### Values of density, formation energy and volume per atom for crystals that contain silicon

The table lists density, formation energy and volume per atom for 8 crystals that contain silicon. All values were calculated with SOGGA in VASP.

| crystal | structure | density (g/cm³) | formation energy (eV/atom) | volume per atom (Å³) |
|---|---|---|---|---|
| Ti3Si2 | P4/mbm | 4.51 | -0.89 | 14.73 |
| Hf5TiSi4 | P4/m | 10.23 | -0.92 | 17.09 |
| WSiO4 | I4_1md | 8.14 | -2.16 | 9.38 |
| HfTi5Si4 | P4/m | 5.81 | -0.88 | 15.15 |
| TiSi | Cmcm | 4.38 | -0.91 | 14.40 |
| HfSi | Cmcm | 10.38 | -0.97 | 16.52 |
| W3SiO8 | Immm | 9.69 | -2.05 | 10.10 |
| CuAgSi4P6 | Cm | 3.57 | -0.16 | 18.20 |

Of the crystals in the table, CuAgSi4P6 has the highest formation energy, at -0.16 eV/atom. The lowest formation energy belongs to WSiO4, at -2.16 eV/atom. The table shows a tendency. As the density grows, the formation energy mostly falls. Compare Hf5TiSi4 with WSiO4. The density of Hf5TiSi4 is higher: 10.23 g/cm³ against 8.14 g/cm³. The formation energy of Hf5TiSi4 is higher: -0.92 eV/atom against -2.16 eV/atom. Another departure from the tendency involves HfTi5Si4 and TiSi. Of the two, HfTi5Si4 has the higher density (5.81 g/cm³ versus 4.38 g/cm³). Its formation energy is higher, however, with -0.88 eV/atom versus -0.91 eV/atom for TiSi.